## Crystals that contain zirconium: mean nearest-neighbour distance and formation energy

I ran PBEsol calculations in VASP for 10 crystals that contain zirconium. The table gives their mean nearest-neighbour distance and formation energy. Mean atomic mass needs no calculation here. The formula alone gives it.

| crystal | structure | mean nearest-neighbour distance (Å) | mean atomic mass (u) | formation energy (eV/atom) |
|---|---|---|---|---|
| Zr2Ta2Si3Ge | Pm | 2.6266 | 87.7 | -0.438 |
| CaZrPd2Pb | Cmmm | 2.7997 | 110.3 | -0.593 |
| ZrHf3Si8 | C222 | 2.6265 | 70.9 | -0.629 |
| Zr3HfSi4Se4 | I4mm | 2.6626 | 73.4 | -1.153 |
| Zr4CrC2N3 | I4/mmm | 2.1780 | 48.3 | -1.261 |
| ZrTa2NbN4 | P2/m | 2.1913 | 75.3 | -1.353 |
| ZrS | rock salt | 2.5841 | 61.6 | -1.535 |
| Zr2Hf2CN3 | C2/m | 2.2601 | 74.2 | -1.769 |
| Zr4Hf2CO5 | P3m1 | 2.2464 | 67.8 | -2.248 |
| Sr3ZrNb2O9 | P-3m1 | 2.1820 | 45.6 | -3.094 |

Zr2Ta2Si3Ge comes out with the highest formation energy, -0.438 eV/atom. At the other end is Sr3ZrNb2O9, with -3.094 eV/atom. Crystals with a larger mean nearest-neighbour distance mostly have a higher formation energy as well. It is a tendency, not a strict rule. Against this, Zr2Hf2CN3 has a larger mean nearest-neighbour distance than Zr4CrC2N3 (2.2601 Å against 2.1780 Å). Its formation energy, -1.769 eV/atom, is lower than that of Zr4CrC2N3, -1.261 eV/atom. 3 crystals in the table contain silicon. Their mean formation energy is -0.740 eV/atom, against -1.693 eV/atom for the others.